Using MACE with MACE-MPA-0, we calculated the elastic constant C33, elastic constant C44, density and volume per atom for 9 crystals of space group R-3m. The table shows what came out.

```
crystal     C33 (GPa)  C44 (GPa)  density (g/cm³)  volume per atom (Å³)
HoScSb2        100.22       52.2            6.866                  27.4
CaLa2HfZn4      91.68       15.1            6.637                  23.7
Cd2Ag4AuPd     163.21       15.3           10.853                  18.4
ZnCd2Ag4Pd     149.02       15.3            9.594                  17.9
Ta6Cr7         279.66       57.4           12.505                  14.8
Ni3PtSi8       220.76       36.2            5.795                  14.2
Hf5B4C         296.48      141.6           11.267                  14.0
CoNi2RuSi8     259.99       45.0            5.063                  13.7
YGaN2          275.18       48.5            6.363                  12.2
```

As a rule of thumb for this table, the elastic constant C33 is higher in crystals whose elastic constant C44 is higher. The tendency does not hold everywhere. Compare HoScSb2 and Ni3PtSi8: the elastic constant C44 is 52.2 GPa for HoScSb2 and 36.2 GPa for Ni3PtSi8, while the elastic constant C33 is 100.22 GPa for HoScSb2 and 220.76 GPa for Ni3PtSi8, so the elastic constant C33 of HoScSb2 is lower. Of the crystals in the table, Hf5B4C has the highest elastic constant C44, at 141.6 GPa, and CaLa2HfZn4 has the lowest elastic constant C44, at 15.1 GPa.